### Crystals of space group Aem2: formation energy and band gap

Here we have calculated the formation energy and band gap for 10 crystals of space group Aem2, using PBEsol as the method and Quantum ESPRESSO 7.5 as the program, and collected the results in a table. One column needs no calculation at all: the mean atomic mass comes straight from the formula of each crystal.

| crystal | formation energy (eV/atom) | mean atomic mass (u) | band gap (eV) |
|---|---|---|---|
| InCuO | −0.4366 | 64.79 | 0.0 |
| Ga2CdSe4 | −0.5681 | 81.11 | 0.9 |
| La2BiSb3 | −0.8435 | 142.01 | 0.0 |
| GaInHgSe4 | −0.4416 | 100.15 | 0.2 |
| ZnHg2PbTe4 | −0.1398 | 148.02 | 0.4 |
| MgGePb2N4 | 0.1286 | 70.92 | 0.0 |
| GaInHgS4 | −0.5040 | 73.34 | 0.7 |
| ZnIn2Se4 | −0.5506 | 87.27 | 0.8 |
| GaCd2AuO4 | −0.9246 | 69.44 | 0.0 |
| Hg4Te2SeS | −0.1409 | 146.07 | 0.0 |

Knowing the mean atomic mass of a crystal in this table does not tell us much about its band gap, since the two show no clear relation here.

With PBEsol, the calculated band gaps are usually somewhat below the measured ones.